## Surface energy and mean nearest-neighbour distance for a set of films with (010) faces

In this example we computed the surface energy and mean nearest-neighbour distance of 20 films with (010) faces. Every calculation used SevenNet-l3i5+D3(BJ) and was run in SevenNet 0.13.0.

\begin{tabular}{lrrrr}
\hline
crystal & crystal structure & film & surface energy (J/m²) & mean nearest-neighbour distance (Å) \\
\hline
SiO2(010) & Pna2\_1 & 10.6 Å & 2.042 & 1.602 \\
SiGeN2O(010) & Cm & 7.5 Å & 2.183 & 1.695 \\
Al2SiGeO7(010) & Cm & 3.9 Å & 2.325 & 1.766 \\
ScAl3N4(010) & Cm & 4.8 Å & 2.205 & 1.860 \\
AlAgO2(010) & Pna2\_1 & 6.9 Å & 1.610 & 1.870 \\
MgZn2O3(010) & Imm2 & 9.8 Å & 1.208 & 1.939 \\
MgZn3O4(010) & Cm & 8.1 Å & 1.317 & 1.940 \\
YTaO4(010) & P2/c & 11.1 Å & 0.912 & 1.970 \\
CdPdO3(010) & Cc & 21.3 Å & 0.607 & 1.999 \\
ZrHfO4(010) & P2\_1/m & 3.6 Å & 1.155 & 2.008 \\
HfO2(010) & P2\_1/c & 10.4 Å & 2.644 & 2.025 \\
ZrO2(010) & Pca2\_1 & 10.1 Å & 1.947 & 2.085 \\
AlGaBP3(010) & Imm2 & 5.4 Å & 1.234 & 2.129 \\
Ba2LaNbO6(010) & C2/m & 9.2 Å & 1.281 & 2.177 \\
YF3(010) & Pnma & 6.9 Å & 0.656 & 2.262 \\
AlGa3As2P2(010) & Cm & 7.9 Å & 0.961 & 2.361 \\
AlInAsP(010) & Cc & 12.2 Å & 0.872 & 2.427 \\
Ga3InAs4(010) & Cm & 6.1 Å & 0.710 & 2.467 \\
Mg2ZnHgSe4(010) & Cm & 8.4 Å & 0.476 & 2.494 \\
ZnCd3Te4(010) & Cm & 9.0 Å & 0.315 & 2.720 \\
\hline
\end{tabular}

Of all the crystals, ZnCd3Te4(010) had the largest mean nearest-neighbour distance (2.720 Å), while SiO2(010) had the smallest (1.602 Å). Next we compared the surface energy with the mean nearest-neighbour distance. Crystals with a higher surface energy mostly had a smaller mean nearest-neighbour distance, though not in every case. The trend breaks for HfO2(010) and AlAgO2(010). Although the surface energy of HfO2(010) is higher (2.644 J/m², compared with 1.610 J/m² for AlAgO2(010)), the mean nearest-neighbour distance of HfO2(010) is larger (2.025 Å, compared with 1.870 Å).